Below are 6 crystals of space group R-3c with their formation energy, band gap and volume per atom. The values were calculated with r2SCAN, using VASP. For completeness: the mean atomic mass is derived from the formula alone.

\begin{tabular}{lrrrr}
\hline
crystal & formation energy (eV/atom) & mean atomic mass (u) & band gap (eV) & volume per atom (Å³) \\
\hline
LaAuO3 & -1.84 & 77 & 0.00 & 13.90 \\
LiTaSe3 & -0.88 & 85 & 0.00 & 22.46 \\
Hf3O & -1.51 & 138 & 0.00 & 16.99 \\
LuAsO3 & -2.15 & 60 & 0.19 & 13.84 \\
ZnSe3C & 0.19 & 63 & 0.26 & 20.48 \\
NbCuO3 & -2.15 & 41 & 0.43 & 11.03 \\
\hline
\end{tabular}

In most cases, the crystal with the larger volume per atom also has the higher formation energy. Not every pair follows the tendency. LiTaSe3 has a larger volume per atom than ZnSe3C (22.46 Å³ against 20.48 Å³), yet its formation energy of -0.88 eV/atom is lower than the 0.19 eV/atom of ZnSe3C. The volume per atom is largest for LiTaSe3 (22.46 Å³) and smallest for NbCuO3 (11.03 Å³).